We calculated the effective electron mass, effective hole mass and mean nearest-neighbour distance of 7 crystals of three elements with PBEsol in the unnamed code. The table gives the values.

| crystal | electron mass (mₑ) | hole mass (mₑ) | mean nearest-neighbour distance (Å) |
|---|---|---|---|
| NbAsO4 (Pnna) | 1.090 | 2.70 | 1.839 |
| HfTiO4 (P-3m1) | 1.156 | 1.39 | 1.853 |
| AlGa7N8 (Cm) | 0.188 | 0.45 | 1.929 |
| BaWS4 (I4_1/a) | 1.292 | 1.23 | 2.358 |
| AlIn3S6 (R3) | 0.105 | 0.67 | 2.464 |
| Cd5TeSe4 (I-4m2) | 0.043 | 0.12 | 2.656 |
| Mg2TeSe (R-3m) | 0.242 | 0.30 | 2.811 |

The largest mean nearest-neighbour distance in the table was found for Mg2TeSe (2.811 Å), the smallest mean nearest-neighbour distance for NbAsO4 (1.839 Å). Across the table, the effective hole mass was generally smaller for crystals whose mean nearest-neighbour distance was larger.

The tendency did not hold for BaWS4 and AlGa7N8. Although the mean nearest-neighbour distance of BaWS4 was larger (2.358 Å, compared with 1.929 Å), its effective hole mass came out larger (1.23 mₑ, compared with 0.45 mₑ). A nearly equal mean nearest-neighbour distance did not mean a similar effective hole mass: NbAsO4 (1.839 Å) and HfTiO4 (1.853 Å) gave an effective hole mass of 2.70 mₑ and 1.39 mₑ, respectively.